**Calculated transverse speed of sound, density and mean nearest-neighbour distance for crystals of two elements**

Using SIESTA with vdW-DF2, the transverse speed of sound, density and mean nearest-neighbour distance were calculated for 6 crystals of two elements, and the results are collected in the table below.

| crystal | transverse speed of sound (km/s) | density (g/cm³) | mean nearest-neighbour distance (Å) |
|---|---|---|---|
| AlN | 6.9 | 3.81 | 2.08 |
| ScN | 5.9 | 4.03 | 2.30 |
| NaCl | 2.9 | 2.10 | 2.85 |
| KCl | 2.5 | 1.96 | 3.16 |
| RbCl | 2.1 | 2.77 | 3.31 |
| CsCl | 1.8 | 3.35 | 3.47 |

Among these crystals, the transverse speed of sound is highest for AlN (6.9 km/s) and lowest for CsCl (1.8 km/s). Ordering the table by transverse speed of sound gives the same sequence of crystals as ordering it by mean nearest-neighbour distance, but in reverse. The series NaCl 2.9 km/s, KCl 2.5 km/s, RbCl 2.1 km/s, CsCl 1.8 km/s changes only one element, which moves down a group of the periodic table. The transverse speed of sound decreases at each step.